The table below lists electron affinity, minimum direct gap and ionisation energy for 11 films with (10-10) faces that contain nitrogen. All values are calculated, using PBEsol in GPAW 26.7.0. The structures were relaxed with PBE before these calculations.

```
crystal,crystal structure,film,electron affinity (eV),minimum direct gap (eV),ionisation energy (eV)
InN(10-10),wurtzite,6.2 Å,4.62,0.75,5.367
Ga3InN4(10-10),–,"11 Å, In at the surface",4.47,0.42,4.893
GaN(10-10),–,"11 Å, Ga at the surface",4.25,1.57,5.754
Ga3AlN4(10-10),–,"11 Å, Al at the surface",3.87,1.76,5.518
ScAl2Ga3N6(10-10),P31m,9.8 Å,3.81,2.21,6.017
GaAlN2(10-10),R-3m,4.3 Å,3.79,0.19,3.980
ScGaN2(10-10),R-3m,3.6 Å,3.72,1.15,4.341
Sc2InN3(10-10),P-3m1,11.3 Å,3.44,0.42,3.788
Sc2GaN3(10-10),P-3m1,10.9 Å,3.36,1.28,4.397
AlN(10-10),wurtzite,13.6 Å,3.02,2.78,5.710
ScGa3N4(10-10),–,"11 Å, Sc at the surface",2.21,1.39,3.598
```

Crystals with a higher ionisation energy mostly have a larger minimum direct gap as well. It's a tendency, not a rule. The trend breaks for Ga3InN4(10-10) and ScGa3N4(10-10). Their ionisation energies are 4.893 eV and 3.598 eV, their minimum direct gaps 0.42 eV and 1.39 eV. So Ga3InN4(10-10) has the higher ionisation energy but a smaller minimum direct gap. For minimum direct gap, AlN(10-10) is at the top with 2.78 eV. GaAlN2(10-10) is at the bottom with 0.19 eV. GaN(10-10) and AlN(10-10) are close in ionisation energy (5.754 eV, 5.710 eV) but not in minimum direct gap (1.57 eV, 2.78 eV).